**Table of formation energy and density for crystals that contain arsenic**

Listed in this table are 9 crystals that contain arsenic, together with their formation energy and density. All values were calculated with r2SCAN using VASP.

| crystal | structure | formation energy (eV/atom) | density (g/cm³) |
|---|---|---|---|
| AlSbAsP | Cm | -0.138 | 4.251 |
| Al3In2As3N2 | R3m | -0.338 | 4.787 |
| Al2Ga2Sb3As | Pm | -0.300 | 4.791 |
| Ga3AlAs4 | P-43m | -0.499 | 4.885 |
| In6SbAsP4 | Pm | -0.327 | 5.061 |
| InCdAsS | R3m | -0.577 | 5.127 |
| In5As4P | Imm2 | -0.386 | 5.380 |
| Ga6Sb5As | Cm | -0.241 | 5.480 |
| AlTlAsP | R3m | -0.230 | 5.583 |

- Comparison of the formation energy with the density reveals no consistent tendency in either direction.
- The values of density lie between 4.251 g/cm³, found for AlSbAsP, and 5.583 g/cm³, found for AlTlAsP.
- Of the crystals listed, 5 contain aluminium. Their mean density is 4.859 g/cm³, compared with 5.262 g/cm³ for the others.

These calculations leave open whether every crystal listed can be synthesised. Several of them exist only on paper.